Shown below are 8 crystals that contain tin with their density, density of states near the Fermi level and volume per atom. All values were calculated with rVV10 using Quantum ESPRESSO 7.5.

| crystal | structure | density (g/cm³) | DOS within 0.2 eV of the Fermi level (states/eV per atom) | volume per atom (Å³) |
|---|---|---|---|---|
| SiSn3 | P3m1 | 4.9 | 0.12 | 32.4 |
| CaSn3 | Cu3Au type | 6.0 | 0.33 | 27.4 |
| SiSnTe | P4/nmm | 5.7 | 0.48 | 26.6 |
| LiAg2Sn | Heusler | 7.5 | 0.24 | 18.8 |
| ReSnS4 | P-6m2 | 5.8 | 0.39 | 20.8 |
| Cd3SnTe2Se2 | Pm | 6.5 | 0.28 | 27.6 |
| CuAg2Sn | Heusler | 9.0 | 0.23 | 18.3 |
| Ag2PdSn | Heusler | 9.8 | 0.36 | 18.7 |

As a rule, a larger volume per atom goes with a lower density, though the pattern is not strict. One counterexample is Cd3SnTe2Se2, whose volume per atom of 27.6 Å³ is larger than that of SiSnTe (26.6 Å³), although its density, 6.5 g/cm³, is higher than the 5.7 g/cm³ of SiSnTe.

Density equals the mean atomic mass divided by the volume per atom. For Cd3SnTe2Se2 the mean atomic mass is 108.64 u, against 91.46 u for SiSnTe, and this explains why Cd3SnTe2Se2 is the denser crystal despite its larger volume per atom. Although their volume per atom is almost identical, at 18.8 Å³ for LiAg2Sn and 18.7 Å³ for Ag2PdSn, the two differ clearly in density, with 7.5 g/cm³ and 9.8 g/cm³. A mean density of 8.8 g/cm³ is found for the 3 crystals that contain silver, against 5.8 g/cm³ for all other entries. Among these crystals, the density is highest for Ag2PdSn and lowest for SiSn3, at 9.8 g/cm³ and 4.9 g/cm³ respectively.